Calculated values of density of states near the Fermi level and outward shift of the neighbours for 11 point defects in crystals that contain antimony are given below. All runs used PBE in the unnamed plane-wave code.

```
crystal      crystal structure                                                             defect  DOS within 0.4 eV of the Fermi level (states/eV per atom)  mean outward shift of neighbours (Å)
Ga2In2Sb3As                R3m                  As-on-In antisite (site 2 of 2), cell of 32 atoms                                                       0.14                                 -0.02
Ga2SbP                     R3m                                 Ga-on-P antisite, cell of 28 atoms                                                       0.21                                  0.02
PtSb2                     Pa-3                                Sb-on-Pt antisite, cell of 48 atoms                                                       0.25                                  0.21
AlIn2SbP2                 I4mm                  Sb-on-P antisite (next to 5 In), cell of 30 atoms                                                       0.31                                  0.36
GdYSb2                    R-3m                                 Gd-on-Y antisite, cell of 28 atoms                                                       0.36                                  0.01
InSbTe3                    P-1  Sb-on-Te antisite (next to 3 In, 2 Sb and 1 Te), cell of 30 atoms                                                       0.36                                 -0.07
LaSb                 rock salt                                       La vacancy, cell of 31 atoms                                                       0.38                                  0.04
InSb                      Cmcm                  Sb-on-In antisite (site 1 of 2), cell of 24 atoms                                                       0.44                                  0.02
Ru2SbP                  Pmn2_1                                        P vacancy, cell of 31 atoms                                                       0.71                                  0.12
Nb6BiSb                   Pm-3                                Nb-on-Sb antisite, cell of 32 atoms                                                       0.72                                 -0.02
FeSb3                     Im-3                                       Sb vacancy, cell of 31 atoms                                                       0.74                                  0.10
```

No clear tendency linked the density of states near the Fermi level to the outward shift of the neighbours among these crystals. At the top of the range for outward shift of the neighbours stood the Sb-on-P antisite in AlIn2SbP2 with 0.36 Å, and at the bottom stood the Sb-on-Te antisite in InSbTe3 with -0.07 Å.